Change in volume per atom and distance to the site's neighbours of point defects in crystals that contain lead

Each row is one of 14 point defects in crystals that contain lead, with its calculated change in volume per atom and distance to the site's neighbours. The method was PBE, and the program was GPAW.

```
crystal      crystal structure                                                                defect  change in volume (%)  mean distance to neighbours (Å)
Pb2TeS                    R-3m                      25% Se, −1.5% biaxial strain in the (0001) plane                 0.878                             3.07
GePb3TeSe3                  Cm                                                              16.7% Cl                 0.606                             3.20
BaZr2PbO6                 Pmm2                                                               8.33% F                 0.595                             2.23
Ag2PbO2                   C2/c                                                                 25% N                 0.233                             2.20
Sn2Pb3SeS4                  Cm                                            Bi-doped, cell of 30 atoms                 0.131                             2.93
Nb3Pb                    Pm-3n                                            Bi-doped, cell of 32 atoms                 0.049                             3.00
Au2Pb              cubic Laves                                            Ag-doped, cell of 24 atoms                -0.079                             2.86
Si2Ge3Pb                  P3m1  P-doped, +0.75% biaxial strain in the (0001) plane, cell of 24 atoms                -0.513                             2.54
Si3Ge4Pb                  Amm2                                            In-doped, cell of 32 atoms                -0.718                             2.59
MgPb2                    P-6m2                                                                25% Au                -1.057                             3.28
Ba3Sr3Pb2O2              P-4m2                                                              16.7% Ca                -1.086                             2.52
PbTe                 rock salt                                            Ga-doped, cell of 32 atoms                -1.404                             3.16
SnPb2S3                 P2_1/m                                            Ag-doped, cell of 24 atoms                -3.515                             2.89
Li4PbSe2I2              P4/mmm                                                               12.5% S                -4.192                             2.60
```

No clear link between change in volume per atom and distance to the site's neighbours appears here.